## Data set on crystals with the fcc structure: density of states near the Fermi level and Fermi velocity

This section reports the density of states near the Fermi level and Fermi velocity of 6 crystals with the fcc structure. The values were calculated with Quantum ESPRESSO 7.5, using TPSS. These calculations start from structures relaxed with a different method, PBEsol.

| crystal | DOS within 0.2 eV of the Fermi level (states/eV per atom) | mean Fermi velocity (×10⁵ m/s) |
|---|---|---|
| Cu | 0.29 | 11.069 |
| Ti | 1.58 | 3.589 |
| Ni | 1.56 | 2.951 |
| Co | 1.05 | 4.084 |
| K | 0.76 | 8.103 |
| Ir | 0.90 | 7.967 |

When the crystals are compared in pairs, the one with the higher density of states near the Fermi level usually has the lower Fermi velocity. A counterexample is Ti, whose density of states near the Fermi level (1.58 states/eV per atom) is higher than that of Ni (1.56 states/eV per atom) but whose Fermi velocity (3.589 ×10⁵ m/s) is higher than the value for Ni (2.951 ×10⁵ m/s). Of the crystals listed, Ti has the highest density of states near the Fermi level, 1.58 states/eV per atom, and Cu has the lowest density of states near the Fermi level, 0.29 states/eV per atom.